# Computed band gaps for a set of crystals of space group P2_1/c

Calculations with PBE in VASP 6.6.1 gave the band gaps of the 8 crystals of space group P2_1/c shown below. The mean atomic mass follows directly from each formula and is not a calculated quantity.

<table>
<tr><th>crystal</th><th>band gap (eV)</th><th>mean atomic mass (u)</th></tr>
<tr><td>HC2Cl5</td><td>4.86</td><td>25.3</td></tr>
<tr><td>CuO</td><td>2.79</td><td>39.8</td></tr>
<tr><td>TiO2</td><td>2.25</td><td>26.6</td></tr>
<tr><td>ZnS</td><td>2.16</td><td>48.7</td></tr>
<tr><td>BeCdS4</td><td>1.61</td><td>41.6</td></tr>
<tr><td>Y3Te3N</td><td>1.13</td><td>94.8</td></tr>
<tr><td>Ta2F</td><td>0.00</td><td>127.0</td></tr>
<tr><td>AlAs4</td><td>0.00</td><td>65.3</td></tr>
</table>

Crystals with a larger band gap tend to have a lower mean atomic mass. An exception is CuO. With a larger band gap than TiO2 (2.79 eV and 2.25 eV), it has the higher mean atomic mass (39.8 u and 26.6 u). Calculations with PBE typically give band gaps smaller than those measured.